This table collects lattice parameter a and band gap for 15 crystals of space group P2 that contain oxygen, each calculated with PBE in CP2K.

| crystal | a (Å) | band gap (eV) |
|---|---|---|
| TaVAl2O8 | 4.4647 | 1.66 |
| GeSnO4 | 6.0263 | 2.11 |
| Cd2WMoO8 | 5.1020 | 2.47 |
| HfTi3O8 | 4.6702 | 2.67 |
| SiGeSnO6 | 5.3989 | 2.68 |
| HfTi2SnO8 | 5.4980 | 2.91 |
| WSiGeO6 | 5.4695 | 3.30 |
| Lu2TaNbO8 | 5.0846 | 3.52 |
| LuScTaNbO8 | 4.9379 | 3.59 |
| TiSiCO6 | 4.7881 | 3.59 |
| Sc2TaNbO8 | 4.8360 | 3.60 |
| TiSiO4 | 5.8524 | 3.83 |
| LaYTa2O8 | 5.2310 | 4.05 |
| YScTa2O8 | 4.9806 | 4.19 |
| HfSiO4 | 5.8937 | 4.82 |

At the top of the range in lattice parameter a stands GeSnO4 with 6.0263 Å. At the bottom stands TaVAl2O8 with 4.4647 Å. Sorting the table by lattice parameter a leaves the band gap without any clear pattern.